Listed below are 9 crystals that contain nitrogen with their band gaps, as computed with EV93 in VASP. Structural relaxation preceded these calculations and was performed with r2SCAN. The column of mean atomic mass depends only on the formula of each crystal, not on the calculations.

| crystal | structure | mean atomic mass (u) | band gap (eV) |
|---|---|---|---|
| HfTi4N4 | I4/m | 47 | 0.0 |
| VMoN2 | P-6m2 | 44 | 0.0 |
| Sc3GaN4 | R-3m | 33 | 0.7 |
| SbNO | Cc | 51 | 1.6 |
| GaN | wurtzite | 42 | 2.2 |
| AsNO | Cc | 35 | 2.9 |
| CuBC4N4 | P-43m | 18 | 3.2 |
| GaAl3N4 | R-3m | 26 | 3.5 |
| PNO | Cc | 20 | 5.5 |

The band gap decreases at every step of the series PNO 5.5 eV, AsNO 2.9 eV, SbNO 1.6 eV, where a single element moves down its group. Crystals with a larger band gap generally have a lower mean atomic mass.

Although SbNO has a larger band gap than VMoN2 (1.6 eV and 0.0 eV), its mean atomic mass of 51 u is higher than the 44 u of VMoN2. Among the crystals, the 3 that contain oxygen average 3.3 eV in band gap, against 1.6 eV for the remainder.